### Volume per atom and elastic constant C44 in a set of crystals that contain hafnium

We calculated the volume per atom and elastic constant C44 of 14 crystals that contain hafnium with PET-MAD-S 1.6 in UPET, and the table collects the results.

| crystal | structure | volume per atom (Å³) | C44 (GPa) |
|---|---|---|---|
| HfTaSiC | R3m | 14.56 | 91.2 |
| HfAl | P4/mmm | 18.41 | 97.3 |
| HfNbSiC | R3m | 14.69 | 91.8 |
| Ba2HfPbO6 | P4/mmm | 15.19 | 78.6 |
| HfW2N3 | P-3m1 | 10.67 | 135.6 |
| HfTi4CN4 | R3m | 10.13 | 189.8 |
| Hf4Al2CN | P-3m1 | 16.01 | 122.8 |
| ZrHf2C2N | I4mm | 12.41 | 143.7 |
| HfNbC2 | P4/mmm | 11.75 | 139.2 |
| HfNbN2 | P-6m2 | 11.05 | 166.0 |
| Hf2Mo3C5 | R-3m | 11.06 | 190.9 |
| HfTaC2 | P4/mmm | 11.70 | 118.9 |
| Hf4CN2 | I-4m2 | 13.51 | 132.4 |
| Hf7Nb2 | P-6m2 | 21.11 | 38.6 |

Comparing any two crystals, the one with the higher elastic constant C44 usually has the smaller volume per atom. Hf4Al2CN and HfTaSiC go against this tendency: Hf4Al2CN has the higher elastic constant C44 (122.8 GPa against 91.2 GPa), yet its volume per atom, 16.01 Å³, is larger than that of HfTaSiC, 14.56 Å³.